### Crystals of space group Pa-3: density and volume per atom

Calculations with CHGNet 0.3.0 in the chgnet package gave the density and volume per atom of the 11 crystals of space group Pa-3 listed here. The mean atomic mass was not a calculated result. It followed directly from the chemical formula.

| crystal | density (g/cm³) | volume per atom (Å³) | mean atomic mass (u) |
|---|---|---|---|
| MgTe2 | 5.13 | 30.170 | 93.2 |
| InAs | 5.82 | 27.046 | 94.9 |
| InP | 5.05 | 23.969 | 72.9 |
| ReTe2 | 10.34 | 23.620 | 147.1 |
| PdSb2 | 8.20 | 23.613 | 116.6 |
| GeSe2 | 5.48 | 23.305 | 76.9 |
| PdSe2 | 7.26 | 20.167 | 88.1 |
| VS2 | 3.94 | 16.164 | 38.4 |
| InN | 7.08 | 15.113 | 64.4 |
| CoS2 | 4.93 | 13.812 | 41.0 |
| SnO2 | 7.23 | 11.543 | 50.2 |

No crystal in the table exceeded MgTe2 in volume per atom, which came to 30.170 Å³, and none fell below SnO2, at 11.543 Å³. Crystals with a higher mean atomic mass tended to have a larger volume per atom as well. Compared with MgTe2, ReTe2 had a higher mean atomic mass, 147.1 u against 93.2 u, but a smaller volume per atom, 23.620 Å³ against 30.170 Å³, contrary to the tendency. Down the group, the volume per atom rose at every step: InN 15.113 Å³, InP 23.969 Å³, InAs 27.046 Å³.